For 9 crystals of three elements, the densities of states near the Fermi level were calculated with PBEsol, using FLEUR. The results are gathered in the table below. The crystal structures were relaxed beforehand with PBE, a different method from the one used for these values. We should keep in mind that the mean atomic mass is taken from the formula. It is not a calculated result.

```
crystal,structure,DOS within 0.2 eV of the Fermi level (states/eV per atom),mean atomic mass (u)
FeCoNi2,F-43m,1.151,58
Cu2PF,P-4m2,0.284,44
MgHfHg6,P-6m2,0.497,176
ZrNiP2,P4/nmm,0.439,53
WMoN2,P6_3/mmc,0.359,77
ScVSi2,Pmma,0.887,38
HfTiN,Cmmm,0.464,80
ZnGa2Ir2,I4/mmm,0.504,118
Pt5SnPb,P4/mmm,0.278,186
```

The density of states near the Fermi level of FeCoNi2, 1.151 states/eV per atom, is the highest in the table, while that of Pt5SnPb, 0.278 states/eV per atom, is the lowest. For these crystals the density of states near the Fermi level does not follow the mean atomic mass in any clear way.